I ran PBE+D3(BJ) calculations in GPAW 26.7.0 for 11 antimony-doped crystals. The table gives their substitution energy and density of states near the Fermi level.

| crystal | crystal structure | defect | substitution energy (eV) | DOS within 0.4 eV of the Fermi level (states/eV per atom) |
|---|---|---|---|---|
| MoTe2 | P2_1/m | Sb-doped, cell of 24 atoms | 0.637 | 0.37 |
| Sn2TeSeS2 | P3m1 | Sb-doped, +1% biaxial strain in the (0001) plane, cell of 24 atoms | 0.601 | 0.29 |
| AuSe | C2/m | Sb-doped, cell of 36 atoms | 0.134 | 0.25 |
| HfTi4Se10 | P-3m1 | Sb-doped, cell of 45 atoms | 3.308 | 0.32 |
| As4P | Cm | Sb-doped, cell of 30 atoms | 0.219 | 0.15 |
| ZrSnTe4 | P-3m1 | Sb-doped, cell of 24 atoms | 0.372 | 0.46 |
| ZrTeSe | P-6m2 | Sb-doped, cell of 24 atoms | 1.823 | 0.48 |
| Ta2PdS6 | C2/m | Sb-doped, cell of 27 atoms | 2.014 | 0.26 |
| NbW2MoSe8 | Pmm2 | Sb-doped, cell of 24 atoms | 3.386 | 0.26 |
| PtTeSe | P3m1 | Sb-doped, cell of 27 atoms | −0.110 | 0.31 |
| NbWTe2Se2 | P3m1 | Sb-doped, cell of 24 atoms | 0.841 | 0.46 |

For density of states near the Fermi level, Sb-doped ZrTeSe is at the top with 0.48 states/eV per atom. Sb-doped As4P is at the bottom with 0.15 states/eV per atom. In this set, the substitution energy doesn't follow the density of states near the Fermi level in any clear direction. Averaged over the 6 crystals that contain tellurium, the density of states near the Fermi level is 0.40 states/eV per atom. For the rest it is 0.25 states/eV per atom.